**Calculated volume per atom and Young's modulus for crystals that contain gallium**

In this experiment 11 crystals that contain gallium were calculated with PET-OMat-S in UPET 0.3.1, and their volume per atom and Young's modulus are set out below.

| crystal | volume per atom (Å³) | Young's modulus (GPa) |
|---|---|---|
| Sc2AlGaN4 (Cm) | 10.4 | 300.82 |
| GaN (zinc blende) | 11.8 | 261.95 |
| TaGaO4 (C2/m) | 12.9 | 168.81 |
| MgGaInSnN4 (Pm) | 14.1 | 174.78 |
| YGaAu (P6_3/mmc) | 21.1 | 106.25 |
| AlGa4InP6 (Cm) | 21.7 | 110.77 |
| Ga8SbP7 (Cm) | 21.9 | 108.32 |
| GaInSbN (Pm) | 23.2 | 36.20 |
| Al2Ga2Sb3As (R3m) | 28.4 | 75.72 |
| Ga2In4SbAs5 (C2) | 28.7 | 67.76 |
| AlGaIn3Sb5 (P1) | 33.8 | 53.74 |

The largest volume per atom belongs to AlGaIn3Sb5 (33.8 Å³) and the smallest to Sc2AlGaN4 (10.4 Å³). On the whole, the volume per atom is smaller where the Young's modulus is higher. A departure from this is found for Ga2In4SbAs5 and GaInSbN. Although the Young's modulus of Ga2In4SbAs5 is higher (67.76 GPa versus 36.20 GPa), its volume per atom is larger (28.7 Å³ versus 23.2 Å³). Dividing the table by whether the crystals contain antimony gives a mean volume per atom of 27.2 Å³ for the 5 that do and 15.3 Å³ for those that do not.